The table below lists the band gaps of 9 crystals with the zinc-blende structure, as I calculated them with PBE+D3(BJ) in Quantum ESPRESSO. All calculations start from structures that I relaxed earlier with PBEsol. The mean atomic mass is listed for reference and follows from the formula alone.

| crystal | mean atomic mass (u) | band gap (eV) |
|---|---|---|
| BN | 12.41 | 4.5 |
| BeSe | 43.99 | 2.6 |
| AlP | 28.98 | 1.6 |
| GaP | 50.35 | 1.6 |
| SiC | 20.05 | 1.4 |
| BP | 20.89 | 1.2 |
| CdTe | 120.00 | 0.8 |
| InP | 72.90 | 0.6 |
| InSb | 118.29 | 0.0 |

In most pairs of crystals, the one with the larger band gap has the lower mean atomic mass. I note BeSe and SiC as one departure from the rule. The band gap of BeSe (2.6 eV) is larger than that of SiC (1.4 eV), and still its mean atomic mass, 43.99 u, is higher than 20.05 u. One element changes down its group in BP 1.2 eV, AlP 1.6 eV, GaP 1.6 eV, InP 0.6 eV, and the band gap follows no single direction. The band gap of BN, 4.5 eV, is the largest in the table, and that of InSb, 0.0 eV, is the smallest.